Computed band gaps of selected crystals of space group I-42m

For 8 crystals of space group I-42m, the band gaps were calculated with GPAW at the MS2 level and are given in the table. Before the calculations, the structures were relaxed using HSE06. The mean atomic mass is not a result of the calculations. It follows directly from the chemical formula.

```
crystal     mean atomic mass (u)  band gap (eV)
Zr3SnO8                       43          4.316
ZrSn3O8                       48          2.339
TiCu2HgS4                     63          0.474
Mg2GaAgSe4                    68          1.886
Ca2GaAgSe4                    72          1.591
AlCd2AgSe4                    84          1.157
AlCd2AgTe4                   109          1.210
AlAgHg2Te4                   131          0.414
```

Crystals with a higher mean atomic mass mostly have a smaller band gap. The trend is broken by Ca2GaAgSe4 and TiCu2HgS4. With 72 u, Ca2GaAgSe4 has a higher mean atomic mass than TiCu2HgS4 with 63 u, but the band gap of Ca2GaAgSe4 (1.591 eV) is larger than that of TiCu2HgS4 (0.474 eV).

Whether all of these crystals can actually be made is not shown by such calculations. Several exist only on paper.